### Calculated density and mean nearest-neighbour distance of crystals of space group R-3m

This table gives the density and mean nearest-neighbour distance for 13 crystals of space group R-3m. The values come from calculations with PET-OMAD-S, done in UPET 0.3.1. The mean atomic mass follows directly from the formula. No calculation is needed for it.

| crystal | density (g/cm³) | mean atomic mass (u) | mean nearest-neighbour distance (Å) |
|---|---|---|---|
| Si3Ge2 | 3.623 | 45.90 | 2.3798 |
| Mg8Te3Se4S | 4.378 | 57.82 | 2.7676 |
| Cs2O | 4.675 | 93.94 | 2.8045 |
| CaHgO2 | 6.671 | 68.17 | 2.0553 |
| InSbTe2 | 6.684 | 122.94 | 3.1092 |
| Zr4MoC5 | 7.155 | 52.09 | 2.2857 |
| SrHg4S5 | 8.143 | 105.03 | 2.7585 |
| ZnPb6Se7 | 8.242 | 132.96 | 2.9703 |
| TaAl | 10.279 | 103.97 | 2.8561 |
| Ag2Bi | 10.955 | 141.57 | 2.8910 |
| TaMo | 14.064 | 138.45 | 2.7494 |
| Ru3W | 14.279 | 121.76 | 2.6316 |
| NbW3 | 16.148 | 161.11 | 2.7640 |

In most cases, a higher density goes with a higher mean atomic mass. The tendency fails for Zr4MoC5 and Cs2O. Of the two, Zr4MoC5 has the higher density, with 7.155 g/cm³ against 4.675 g/cm³. But the mean atomic mass of Zr4MoC5 is lower: 52.09 u against 93.94 u. The atoms of Cs2O occupy more space than those of Zr4MoC5, at 33.4 Å³ against 12.1 Å³ per atom. This outweighs their greater mass. So Cs2O is the less dense crystal. Likewise, TaAl has a higher density than InSbTe2 (10.279 g/cm³ and 6.684 g/cm³). Its mean atomic mass does not follow. It is lower, with 103.97 u for TaAl and 122.94 u for InSbTe2. InSbTe2 is less dense than TaAl, although its atoms are heavier. Its atoms take up more room: 30.5 Å³ against 16.8 Å³. This explains the difference, since density is mean atomic mass over volume per atom. Compare CaHgO2 with InSbTe2. Their values of density are close, at 6.671 g/cm³ and 6.684 g/cm³. Their values of mean atomic mass are not: 68.17 u and 122.94 u.